**Crystals of space group Im-3: formation energy, density and lattice parameter a**

We consider here 12 crystals of space group Im-3, whose formation energy, density and lattice parameter a were computed with PBEsol in VASP 6.6.1 and are listed in the table that follows.

```
crystal      formation energy (eV/atom)  density (g/cm³)  a (Å)
Hf4Cu3SnO12                     -2.4207             8.76   7.72
Ti4Zn3SnO12                     -2.4079             5.58   7.46
Hf4Hg3SnO12                     -2.3582            10.46   8.02
LaRu4P12                        -0.7766             5.87   8.03
LaRu4As12                       -0.5169             7.80   8.50
NiP3                            -0.3977             4.35   7.74
LaRu4Sb12                       -0.3786             8.37   9.27
EuRu4Sb12                       -0.3361             8.41   9.27
NiAs3                           -0.2192             6.62   8.29
NiSb3                           -0.1693             7.44   9.11
Ga12Mo                          -0.0762             7.24   7.53
Cu12W                            0.2889             9.79   6.85
```

Of the crystals in the table, Cu12W has the highest formation energy, at 0.2889 eV/atom, and Hf4Cu3SnO12 the lowest, at -2.4207 eV/atom. One looks in vain here for a systematic link between the lattice parameter a and the formation energy.